This table covers 10 crystals that contain silver. For each crystal it gives the formation energy, volume per atom and density of states near the Fermi level. The values come from calculations with PBEsol in SIESTA 5.4.2.

\begin{tabular}{lrrrr}
\hline
crystal & structure & formation energy (eV/atom) & volume per atom (Å³) & DOS within 0.2 eV of the Fermi level (states/eV per atom) \\
\hline
AgPt5 & P4/mmm & 0.015 & 15.3 & 1.431 \\
AgRu3 & P4/mmm & 0.374 & 14.3 & 1.300 \\
AlAg & CsCl type & -0.002 & 16.4 & 0.437 \\
NiCu2Ag & F-43m & 0.179 & 12.5 & 0.436 \\
Al5Ag & P4/mmm & -0.024 & 16.2 & 0.372 \\
InAgAu4 & P-6m2 & -0.065 & 18.0 & 0.280 \\
Cu3Ag2 & R-3m & 0.119 & 13.6 & 0.277 \\
In4AgAu3 & R3 & -0.121 & 20.7 & 0.273 \\
In2Ag3Au3 & Pmm2 & -0.021 & 18.3 & 0.258 \\
Li2VAgO4 & P-6m2 & -1.601 & 12.0 & 0.218 \\
\hline
\end{tabular}

No crystal in the table has a density of states near the Fermi level above that of AgPt5, which is 1.431 states/eV per atom. No crystal has one below that of Li2VAgO4, which is 0.218 states/eV per atom. Crystals with a higher formation energy mostly have a higher density of states near the Fermi level as well. Compare NiCu2Ag with AgPt5. NiCu2Ag has a formation energy of 0.179 eV/atom, AgPt5 one of 0.015 eV/atom. Still, NiCu2Ag has a lower density of states near the Fermi level, with 0.436 states/eV per atom against 1.431 states/eV per atom.